**Calculated mean nearest-neighbour distance, shear modulus, Debye temperature and bulk modulus for crystals of space group Amm2**

What you see in the table are the mean nearest-neighbour distance, shear modulus, Debye temperature and bulk modulus of 18 crystals of space group Amm2, calculated with SevenNet-l3i5 using SevenNet.

```
crystal      mean nearest-neighbour distance (Å)  shear modulus (GPa)  elastic Debye temperature (K)  bulk modulus (GPa)
CaZn3O4                                   2.0134                   22                            313                  99
Pd4Pt2Si2Ge                               2.4686                   31                            225                 169
CaHf2SnO6                                 2.0763                   52                            367                 111
CsHf2AlS5O                                2.3189                   30                            289                  61
MgZnCd2O4                                 2.0653                   29                            317                 107
Al4AsP3                                   2.3898                   38                            454                  82
Y2AlRe2Sb                                 2.7571                   40                            253                 127
HfTiPb2O6                                 2.0463                   42                            303                 113
IrWO5                                     1.9072                   64                            398                 192
Cd4Te2SeS                                 2.6886                   13                            164                  40
Zn3CdO4                                   2.0147                   26                            304                 108
MnFe6Co                                   2.4225                   60                            403                 218
Ba2SrZr3O9                                2.2494                   61                            442                 145
Sr2HfTiO6                                 2.0906                   75                            486                 136
B4SbP3                                    2.0112                   93                            674                 187
Lu2AlGaB8                                 1.9711                  101                            570                 191
Zr2HfNbO8                                 2.0728                   37                            344                 162
Ti2SO3                                    2.0083                   62                            575                 141
```

In general, a higher Debye temperature comes with a higher shear modulus in this table, with some exceptions. One pair that breaks the pattern is MgZnCd2O4 and Y2AlRe2Sb. The Debye temperature of MgZnCd2O4 is 317 K and that of Y2AlRe2Sb is 253 K, yet the shear modulus of MgZnCd2O4, 29 GPa, is lower than the 40 GPa of Y2AlRe2Sb.